## Results for films that contain hafnium: mean nearest-neighbour distance, surface energy and density of states near the Fermi level

For 7 films that contain hafnium, the table gives the mean nearest-neighbour distance, surface energy and density of states near the Fermi level as calculated with r2SCAN in the unnamed code.

```
crystal	crystal structure	film	mean nearest-neighbour distance (Å)	surface energy (J/m²)	DOS within 0.2 eV of the Fermi level (states/eV per atom)
Hf2TiN3(100)	P2_1/m	10.8 Å	2.1107	2.62	0.393
HfN(10-10)	NiAs type	10.8 Å	2.2229	2.22	0.358
Hf2NbVN4(010)	Cm	7.8 Å	2.0567	2.70	0.395
Hf2Ta3(001)	C2/m	14.5 Å	2.7934	2.26	1.119
HfTiNbN3(11-20)	P3m1	7.7 Å	2.0510	2.63	0.453
Hf2Ti2C3N(11-20)	R-3m	4.7 Å	2.1399	3.65	0.352
HfCu2P2(0001)	P-3m1	18.2 Å	2.3427	0.69	0.123
```

The table shows no clear relation between mean nearest-neighbour distance and density of states near the Fermi level. The density of states near the Fermi level ranges from 0.123 states/eV per atom for HfCu2P2(0001) to 1.119 states/eV per atom for Hf2Ta3(001).